## Computed density and lattice parameter a across crystals of space group F-43m that contain aluminium

The table below lists the density and lattice parameter a of 9 crystals of space group F-43m that contain aluminium, all calculated with LDA in Quantum ESPRESSO 7.5. A word of caution: some of these crystals exist only on paper, and calculations of this kind can't tell us which ones can be made.

```
crystal   density (g/cm³)   a (Å)
TaAlWMo            13.121  6.2734
TiAlIrRu           11.363  5.9925
TiAlWMo             9.865  6.2040
LiAlPtSn            9.269  6.2926
HfTaAl4             8.226  7.2264
VAlFeCo             7.275  5.6033
ZrHfAl4             6.265  7.3704
HfTiAl4             5.826  7.2504
LaScAl4             4.158  7.7536
```

Of all crystals in the table, LaScAl4 has the largest lattice parameter a (7.7536 Å) and VAlFeCo the smallest lattice parameter a (5.6033 Å). On the whole, the lattice parameter a and the density move in opposite directions: a larger lattice parameter a tends to come with a lower density.

TaAlWMo and VAlFeCo go the other way. Although the lattice parameter a of TaAlWMo (6.2734 Å) is larger than that of VAlFeCo (5.6033 Å), the density of TaAlWMo (13.121 g/cm³) is higher than that of VAlFeCo (7.275 g/cm³). The mean lattice parameter a is 7.2824 Å for the 3 crystals that contain hafnium and 6.3532 Å for all other crystals in the table.